## Computed maximum instantaneous d-shell moment and maximum lasting d-shell moment for crystals that contain sulfur

The table below collects the maximum instantaneous d-shell moment and maximum lasting d-shell moment for 18 crystals that contain sulfur, computed with PBEsol+DMFT in w2dynamics 1.1.5 on the bands of Quantum ESPRESSO 7.5. Before any of these calculations, the crystal structures had been relaxed with rVV10, which is another method. The DMFT results are for the paramagnetic state at 600 K.

| crystal | structure | max. instantaneous moment of a d shell (μB) | max. lasting moment of a d shell (μB) |
|---|---|---|---|
| MoS3 | Cmcm | 1.75 | 0.08 |
| VS2 | P6_3mc | 1.84 | 0.43 |
| MnGa2S4 | P-3m1 | 4.57 | 4.53 |
| HfVS4 | P-3m1 | 1.91 | 0.89 |
| HfVSe2S2 | P-3m1 | 1.98 | 1.14 |
| TiS2 | Cm | 1.45 | 0.03 |
| CrCo2S4 | P-42m | 1.94 | 0.67 |
| TiVS4 | P-3m1 | 1.87 | 0.63 |
| VPt2S6 | C2/m | 1.93 | 1.11 |
| MoS2 | P6_3mc | 1.78 | 0.11 |
| Ga2CuS4 | P-3m1 | 0.53 | 0.08 |
| HfVSe2S2 | P3m1 | 1.99 | 1.09 |
| NbPt2S6 | C2/m | 1.69 | 0.48 |
| ZrVS4 | P-3m1 | 1.92 | 0.93 |
| Pt2MoS6 | C2/m | 2.22 | 1.53 |
| ZnCoS2 | P-4m2 | 2.84 | 2.80 |
| VSnS4 | P-3m1 | 1.92 | 0.95 |
| CrGa2S4 | P-3m1 | 4.00 | 3.88 |

As a rough rule in this table, a larger maximum lasting d-shell moment goes along with a larger maximum instantaneous d-shell moment, with some exceptions. One exception is VSnS4 against CrCo2S4: VSnS4 has the larger maximum lasting d-shell moment (0.95 μB against 0.67 μB), yet its maximum instantaneous d-shell moment is smaller, 1.92 μB against 1.94 μB.

Here's one grouping: 3 crystals that contain gallium, with a mean maximum instantaneous d-shell moment of 3.03 μB, and the others, with a mean of 1.94 μB. For TiVS4 1.87 μB, ZrVS4 1.92 μB, HfVS4 1.91 μB, where one element steps down a group, the maximum instantaneous d-shell moment does not rise or fall consistently from one crystal to the next.